Minimum direct gap and ionisation energy for a set of films that contain oxygen

The table below lists the minimum direct gap and ionisation energy of 12 films that contain oxygen, calculated with HSE06@PBE in GPAW. The structures used here are those obtained from a relaxation with PBE.

| crystal | crystal structure | film | minimum direct gap (eV) | ionisation energy (eV) |
|---|---|---|---|---|
| TaAlO4(110) | I4_1md | 4.6 Å | 5.7 | 9.3 |
| KBrO3(11-20) | R3m | 12.1 Å | 5.7 | 7.6 |
| PbCO3(001) | Pnma | 8.6 Å | 5.0 | 7.3 |
| Mg3ZnO4(100) | – | 8 Å, Mg at the surface | 4.4 | 6.2 |
| Ta2O5(100) | Pmmn | 9.7 Å | 4.3 | 7.4 |
| Mg2ZnO3(100) | C2/m | 19.2 Å | 4.3 | 6.6 |
| Li3Al2GaO6(10-10) | P31m | 9.3 Å | 3.7 | 7.2 |
| Cd2As2O7(110) | C2/m | 16.7 Å | 3.6 | 8.6 |
| Mg4ZnO5(001) | Immm | 22.6 Å | 3.4 | 6.0 |
| Al2CO(11-20) | P-6m2 | 10.4 Å | 3.4 | 5.9 |
| Zn3S2O(10-10) | – | 10 Å, O at the surface | 2.7 | 6.5 |
| Bi2SeO2(101) | I4/mmm | 3.7 Å | 2.7 | 5.7 |

TaAlO4(110) shows the highest ionisation energy, 9.3 eV, whereas Bi2SeO2(101) shows the lowest, 5.7 eV. In most cases, a crystal with a higher ionisation energy also has a larger minimum direct gap.

Comparing Cd2As2O7(110) with Mg3ZnO4(100) gives a counterexample. The ionisation energy is higher for Cd2As2O7(110) (8.6 eV against 6.2 eV), while the minimum direct gap is smaller (3.6 eV against 4.4 eV). The same departure is seen for Zn3S2O(10-10) relative to Mg4ZnO5(001). Although Zn3S2O(10-10) has the higher ionisation energy (6.5 eV against 6.0 eV for Mg4ZnO5(001)), its minimum direct gap, 2.7 eV, is smaller than that of Mg4ZnO5(001), which is 3.4 eV.